Results for crystals with the bcc structure: lattice parameter a, elastic constant C11 and elastic constant C12

For 6 crystals with the bcc structure, the lattice parameter a, elastic constant C11 and elastic constant C12 were calculated with PW91, using VASP. The results are given in the table below.

```
crystal  a (Å)  C11 (GPa)  C12 (GPa)
Ba       5.002       12.2          7
Ta       3.321      265.7        162
Au       3.308      132.8        142
W        3.191      505.3        201
Mo       3.165      459.1        160
V        2.994      271.2        142
```

In most cases, a higher elastic constant C11 goes together with a smaller lattice parameter a. Compare W and V: the elastic constant C11 is higher for W (505.3 GPa as opposed to 271.2 GPa), yet the lattice parameter a of W is larger, at 3.191 Å against 2.994 Å. The lattice parameter a ranges from 2.994 Å for V to 5.002 Å for Ba.